### Calculated lattice parameter a, transverse speed of sound, Young's modulus and elastic constant C11 for crystals of space group P-4m2

Calculated with MEAM in LAMMPS, the lattice parameter a, transverse speed of sound, Young's modulus and elastic constant C11 of 6 crystals of space group P-4m2 are collected in the table below.

```
crystal       a (Å)  transverse speed of sound (km/s)  Young's modulus (GPa)  C11 (GPa)
FeCo4Ni3     3.5520                             3.121                  223.1      280.5
MnFe2Co2Ni7  3.5534                             3.162                  222.7      271.1
CrFe2Co2Ni7  3.5505                             3.103                  215.7      270.3
MnCo4Ni3     3.5431                             3.024                  210.3      267.8
MnFeCo3Ni3   3.5426                             3.035                  207.5      263.3
Mn2Co3Ni3    3.5604                             2.909                  191.3      251.4
```

Across the table, knowing the lattice parameter a of a crystal says little about its transverse speed of sound. Of all entries, Mn2Co3Ni3 has the largest lattice parameter a, at 3.5604 Å, and MnFeCo3Ni3 the smallest, at 3.5426 Å.